Calculated density and volume per atom in crystals that contain molybdenum

Here 8 crystals that contain molybdenum are listed with density and volume per atom. These values were calculated in VASP with LDA. No calculation enters the mean atomic mass. It is fixed by the composition.

| crystal | structure | density (g/cm³) | mean atomic mass (u) | volume per atom (Å³) |
|---|---|---|---|---|
| OsMo | WC type | 16.5 | 143 | 14.4 |
| MoTe2 | Pmn2_1 | 8.1 | 117 | 24.0 |
| PdMo | WC type | 11.6 | 101 | 14.5 |
| MoP | WC type | 7.5 | 63 | 14.0 |
| Al2Mo3C | P4_132 | 7.5 | 59 | 13.0 |
| MoN2 | P4/mbm | 8.3 | 41 | 8.2 |
| NaLaMnMoO6 | Cm | 6.3 | 41 | 10.8 |
| Na2MoO4 | spinel | 3.9 | 29 | 12.6 |

The table shows a tendency. As the mean atomic mass grows, the volume per atom mostly grows as well. The tendency fails for MoN2 and Na2MoO4. The mean atomic mass is 41 u for MoN2 and 29 u for Na2MoO4. The volume per atom is 8.2 Å³ for MoN2 and 12.6 Å³ for Na2MoO4, so that of MoN2 is smaller. At 24.0 Å³, MoTe2 has the largest volume per atom in the table. At the other end stands MoN2, with 8.2 Å³.